Results for crystals of four elements: calculated minimum direct gap and formation energy

Calculations with r2SCAN in the unnamed code provided the minimum direct gap and formation energy of 10 crystals of four elements, which are presented in the following table.

\begin{tabular}{lrrr}
\hline
crystal & structure & minimum direct gap (eV) & formation energy (eV/atom) \\
\hline
ScGaSi2O7 & C2 & 4.88 & -2.99 \\
NaLaHf2O6 & Cmmm & 3.87 & -3.48 \\
BaHfAl2O6 & R32 & 3.82 & -3.14 \\
LaLuY2O6 & I-42m & 3.34 & -3.46 \\
MgCdH3F & Amm2 & 2.92 & -0.81 \\
RbLiTa2O6 & R32 & 2.80 & -2.79 \\
Sc4AlBN6 & P3m1 & 2.61 & -1.43 \\
Mg2Cd3Te3Se2 & Cm & 1.63 & -0.88 \\
Sc4GaInN6 & Pm & 1.47 & -1.43 \\
LiIn2CuSe4 & I-4 & 0.82 & -0.80 \\
\hline
\end{tabular}

Of all entries, LiIn2CuSe4 has the highest formation energy and NaLaHf2O6 the lowest formation energy, at -0.80 eV/atom and -3.48 eV/atom respectively. An inverse relation between formation energy and minimum direct gap is apparent. Crystals whose formation energy is higher generally have a smaller minimum direct gap, though not in every case. MgCdH3F and Sc4GaInN6 go against this tendency. MgCdH3F has the higher formation energy of the two (-0.81 eV/atom against -1.43 eV/atom). Yet its minimum direct gap is larger: 2.92 eV against 1.47 eV. Another departure is seen for ScGaSi2O7 relative to LaLuY2O6, where a higher formation energy of -2.99 eV/atom, against -3.46 eV/atom, is accompanied by a minimum direct gap that is larger (4.88 eV as opposed to 3.34 eV for LaLuY2O6). For MgCdH3F the formation energy is -0.81 eV/atom, for LiIn2CuSe4 it is -0.80 eV/atom, practically the same. Their minimum direct gap, however, is 2.92 eV and 0.82 eV respectively.